# Overview of Debye temperature, Poisson's ratio and mean nearest-neighbour distance in crystals that contain germanium

This table collects calculated Debye temperature, Poisson's ratio and mean nearest-neighbour distance for 11 crystals that contain germanium, obtained with PET-OMat-S in UPET.

| crystal | structure | elastic Debye temperature (K) | Poisson's ratio | mean nearest-neighbour distance (Å) |
|---|---|---|---|---|
| Si5Ge3 | Pmm2 | 468.24 | 0.21 | 2.3994 |
| MgGeP2 | I-42d | 396.00 | 0.28 | 2.4048 |
| Ni2Ir2Si3Ge | Pm | 370.76 | 0.32 | 2.3638 |
| Cd2Ge2Bi2AsP | C2 | 175.15 | 0.33 | 2.5704 |
| Si4Ge3C | P-43m | 453.84 | 0.27 | 2.1584 |
| TiWSi2Ge2 | F222 | 500.29 | 0.23 | 2.5712 |
| Ge7C | P3m1 | 347.70 | 0.23 | 2.3079 |
| SiGe3 | P-4m2 | 380.44 | 0.20 | 2.4478 |
| CoPdGe2 | Pmc2_1 | 338.77 | 0.33 | 2.4026 |
| TiNiGePb | Pmn2_1 | 230.80 | 0.31 | 2.6260 |
| Zn2SiGeP4 | I-4 | 462.39 | 0.22 | 2.3092 |

Of all entries, TiNiGePb has the largest mean nearest-neighbour distance, 2.6260 Å, and Si4Ge3C the smallest, 2.1584 Å. In this table, mean nearest-neighbour distance and Debye temperature show no clear relation. In mean nearest-neighbour distance, Cd2Ge2Bi2AsP and TiWSi2Ge2 are close, at 2.5704 Å and 2.5712 Å, yet in Debye temperature they are well apart, at 175.15 K and 500.29 K.

Calculations like these do not tell whether every listed crystal can be made. Some have never been made and exist only on paper.